This table holds 9 crystals that contain beryllium. For each one it gives the density, Poisson's ratio and elastic constant C33, as calculated with PBEsol in VASP.

```
crystal            density (g/cm³)  Poisson's ratio  C33 (GPa)
Hf3Be (P6_3/mmc)            12.412           0.3262      149.2
BeSeO4 (I-4)                 3.214           0.1646       67.3
Ta3Be2 (P4/mbm)             13.473           0.2636      301.8
BePd2 (I4/mmm)              10.114           0.3261      290.7
LiBeAs (P4/nmm)              3.550           0.2324       98.6
CaBe2As2 (P-3m1)             3.990           0.2343      147.1
BeCd2Te2S (I-4m2)            5.392           0.3254       76.7
BeCdTeSe (P3m1)              5.452           0.3210      124.1
BeO (P4_2/mnm)               2.901           0.2402      459.0
```

Of all crystals here, Hf3Be has the highest Poisson's ratio. Its value is 0.3262. The lowest Poisson's ratio belongs to BeSeO4, with 0.1646. Crystals with a higher density mostly have a higher Poisson's ratio as well. There are exceptions. BePd2 and Ta3Be2 are a counterexample. With 13.473 g/cm³ against 10.114 g/cm³, Ta3Be2 has the higher density. But its Poisson's ratio is lower: 0.2636, against 0.3261 for BePd2.